For 8 crystals of four elements, Poisson's ratio and transverse speed of sound were calculated with GFN1-xTB, using tblite 0.8.0. The table gives the results.

```json
[
  {"crystal": "AlGaIn3P5 (C222_1)", "Poisson's ratio": 0.32, "transverse speed of sound (km/s)": 2.712},
  {"crystal": "Al5GaAs3P3 (P3m1)", "Poisson's ratio": 0.29, "transverse speed of sound (km/s)": 3.147},
  {"crystal": "Al5GaAsP5 (Pmm2)", "Poisson's ratio": 0.28, "transverse speed of sound (km/s)": 3.584},
  {"crystal": "Nb2Mo2Se3S3 (Pm)", "Poisson's ratio": 0.25, "transverse speed of sound (km/s)": 2.471},
  {"crystal": "Ga8GeSnO16 (P-1)", "Poisson's ratio": 0.30, "transverse speed of sound (km/s)": 2.982},
  {"crystal": "Sc2Ga5InN8 (P-42m)", "Poisson's ratio": 0.32, "transverse speed of sound (km/s)": 2.637},
  {"crystal": "Al3Ga3As5P (P3m1)", "Poisson's ratio": 0.28, "transverse speed of sound (km/s)": 2.643},
  {"crystal": "AlGaAsP (Pm)", "Poisson's ratio": 0.28, "transverse speed of sound (km/s)": 2.975}
]
```

In this table, transverse speed of sound and Poisson's ratio show no clear relation.